Maximum shift of a host atom, defect formation energy and outward shift of the neighbours of point defects in crystals that contain molybdenum

Using PBE+D3(BJ) in the unnamed plane-wave code, we calculated the maximum shift of a host atom, defect formation energy and outward shift of the neighbours of 14 point defects in crystals that contain molybdenum, and the results are listed below.

```
crystal	crystal structure	defect	max. shift of a host atom (Å)	defect formation energy (eV)	mean outward shift of neighbours (Å)
W2Mo2Se7S	Cm	S-on-Se antisite (site 5 of 7), cell of 24 atoms	0.024	-0.5	-0.02
TaMoSe2S2	P-6m2	Se-on-Mo antisite, cell of 24 atoms	0.176	4.8	0.11
WMoSe2S2	P-6m2	Mo-on-W antisite, cell of 24 atoms	0.005	-0.4	0.00
NbMoS4	P-6m2	S vacancy (next to 3 Mo), cell of 23 atoms	0.060	3.6	-0.02
WMo3S8	Pmm2	Mo vacancy (site 1 of 3), cell of 23 atoms	0.029	6.9	-0.02
Mo4SeS7	P3m1	Mo vacancy (site 1 of 4), cell of 47 atoms	0.033	6.9	-0.01
VMoTe2S2	P3m1	Mo-on-V antisite, cell of 24 atoms	0.048	0.4	0.05
TaMo3S8	Pmm2	S vacancy (site 1 of 4), cell of 23 atoms	0.043	3.5	-0.02
Mo2SeS3	P3m1	Se-on-Mo antisite (next to 3 S and 3 Se), cell of 24 atoms	0.206	5.9	0.09
WMo3Te7S	Pm	Te vacancy (site 4 of 7), cell of 47 atoms	0.193	2.9	-0.08
WMoS4	P-6m2	Mo vacancy, cell of 23 atoms	0.029	6.9	-0.02
Ta2WMoS8	Cm	Ta vacancy (site 1 of 2), cell of 23 atoms	0.643	6.1	0.08
TaMoTeS3	P3m1	Te-on-Mo antisite, cell of 24 atoms	0.302	4.2	0.30
Mo4TeSe7	P3m1	Mo vacancy (site 1 of 4), cell of 47 atoms	0.113	3.7	-0.08
```

In this table, maximum shift of a host atom and defect formation energy show no clear relation to each other.